Films with (100) faces and their electron affinity, band gap and ionisation energy

Calculations with RPBE in VASP 6.6.1 gave the electron affinity, band gap and ionisation energy of 17 films with (100) faces. The table shows the results. A separate relaxation with PBEsol gave the crystal structures used here.

| crystal | crystal structure | film | electron affinity (eV) | band gap (eV) | ionisation energy (eV) |
|---|---|---|---|---|---|
| ZrSiO4(100) | I-4m2 | 9.3 Å | 2.499 | 2.7 | 5.21 |
| Zn2HgSe3(100) | Imm2 | 8.2 Å | 4.047 | 1.4 | 5.47 |
| ZnCdF4(100) | Cmmm | 13.9 Å | 5.458 | 2.8 | 8.21 |
| SiGeSn(100) | Ima2 | 6.2 Å, H-capped | 3.293 | 1.3 | 4.58 |
| Si5Ge(100) | I-4m2 | 7.8 Å, H-capped | 3.421 | 1.2 | 4.66 |
| NbGaO4(100) | C2/m | 6.0 Å | 3.722 | 3.6 | 7.37 |
| Ga3Sb2As(100) | Imm2 | 8.4 Å | 3.781 | 0.8 | 4.57 |
| GaInO3(100) | C2/m | 12.7 Å | 4.541 | 2.0 | 6.51 |
| YScO3(100) | C2/m | 17.5 Å | 1.912 | 3.9 | 5.77 |
| CdHgS2(100) | Pmn2_1 | 6.2 Å | 4.045 | 1.8 | 5.81 |
| Sr2MgB2S6(100) | C2/m | 14.5 Å | 2.758 | 1.6 | 4.37 |
| In2TeS(100) | Pmn2_1 | 8.4 Å | 4.404 | 0.9 | 5.28 |
| HfO2(100) | Pca2_1 | 5.2 Å | 3.069 | 4.2 | 7.24 |
| Nb2O5(100) | Pmmn | 9.5 Å | 4.082 | 2.1 | 6.15 |
| BaCa2As2(100) | Cmc2_1 | 9.3 Å | 2.388 | 0.6 | 2.94 |
| BaIF(100) | P4/nmm | 6.9 Å | 1.591 | 3.1 | 4.71 |
| TiO2(100) | P4_2/mnm | 6.9 Å | 5.499 | 2.2 | 7.65 |

Crystals with a higher ionisation energy mostly have a larger band gap as well. GaInO3(100) and BaIF(100) break the pattern. The ionisation energy is 6.51 eV for GaInO3(100) and 4.71 eV for BaIF(100). The band gap is 2.0 eV for GaInO3(100) and 3.1 eV for BaIF(100), so that of GaInO3(100) is smaller. TiO2(100) likewise goes against the tendency when set beside YScO3(100). Its ionisation energy of 7.65 eV exceeds the 5.77 eV of YScO3(100). However, the band gap of TiO2(100) is smaller: 2.2 eV, against 3.9 eV for YScO3(100). A mean band gap of 3.0 eV holds for the 7 crystals that contain oxygen. The other crystals have a mean band gap of 1.6 eV.